This entry gives the calculated density and mean nearest-neighbour distance for 9 crystals of space group P-3m1, obtained with r2SCAN in GPAW 26.7.0.

```
crystal      density (g/cm³)  mean nearest-neighbour distance (Å)
K2PtSi2                2.954                               2.6420
Ag3Bi2SbTe6            7.747                               3.0465
Si2Ge                  3.389                               2.3691
YF3                    4.162                               2.2445
TaNbVC3                9.530                               2.1753
BaGa2Au3              10.623                               2.8095
Ta4V6SiPb             11.201                               2.6103
Ru2SiGe                9.626                               2.5189
LaY2Cd3                6.564                               3.2218
```

The table places Ta4V6SiPb at the top in density with 11.201 g/cm³ and K2PtSi2 at the bottom with 2.954 g/cm³. Knowing the mean nearest-neighbour distance of a crystal here says little about its density. The mean nearest-neighbour distance hardly differs between K2PtSi2 and Ta4V6SiPb, at 2.6420 Å and 2.6103 Å, while the density differs clearly, at 2.954 g/cm³ and 11.201 g/cm³.